# Lattice parameter a, lattice parameter b and minimum optical phonon frequency of crystals of space group Pm that contain phosphorus: calculated values

Calculations were carried out with UPET at the PET-OMat-S+D3(BJ) level for 14 crystals of space group Pm that contain phosphorus. The lattice parameter a, lattice parameter b and minimum optical phonon frequency obtained are listed below. The column for the mean atomic mass is given by the formula and does not depend on the calculations.

```
crystal	a (Å)	b (Å)	mean atomic mass (u)	min. optical phonon at Γ (cm⁻¹)
As3PTe6	6.90	3.9827	102.13	45.6
Ga2In2Sb2AsP	7.44	4.2836	89.81	18.3
In4SbAsP2	7.48	4.3192	89.74	27.8
In8As5P3	7.39	4.2630	86.63	34.3
As3PSe6	6.51	3.7318	72.96	55.2
GaIn5P6	7.13	4.1103	69.14	44.8
Ga4SbAsP2	6.96	4.0116	67.19	37.2
ZrHfP2Cl2	5.89	3.6498	67.09	90.0
Ga2B2Sb2AsP	6.71	3.7386	63.81	49.9
Al4SbAsP2	6.96	4.0068	45.82	38.7
Al3Ga2InP6	5.51	3.9012	43.42	59.0
Al2AsP	6.81	3.9303	39.96	65.5
Al2InBP4	5.42	3.7072	37.94	81.0
TaNbP2O10	4.86	3.2806	35.41	58.8
```

A larger lattice parameter a is, in most cases, accompanied by a lower minimum optical phonon frequency. Not every pair fits. For ZrHfP2Cl2 the lattice parameter a is 5.89 Å and the minimum optical phonon frequency is 90.0 cm⁻¹. For TaNbP2O10 they are 4.86 Å and 58.8 cm⁻¹. The minimum optical phonon frequency of ZrHfP2Cl2 is higher, although its lattice parameter a is larger. For Al2AsP relative to As3PSe6, too, the tendency is not observed. With 6.81 Å against 6.51 Å, the lattice parameter a of Al2AsP is larger, whereas its minimum optical phonon frequency of 65.5 cm⁻¹ is higher than the value of 55.2 cm⁻¹ found for As3PSe6. The highest minimum optical phonon frequency in the table is found for ZrHfP2Cl2 (90.0 cm⁻¹), and the lowest for Ga2In2Sb2AsP (18.3 cm⁻¹). Descending one group in the series Al4SbAsP2 38.7 cm⁻¹, Ga4SbAsP2 37.2 cm⁻¹, In4SbAsP2 27.8 cm⁻¹, with all other elements unchanged, leads to a lower minimum optical phonon frequency at each step. Averaged over the 9 crystals that contain arsenic, the minimum optical phonon frequency is 41.4 cm⁻¹. For the remaining crystals, the average is 66.7 cm⁻¹.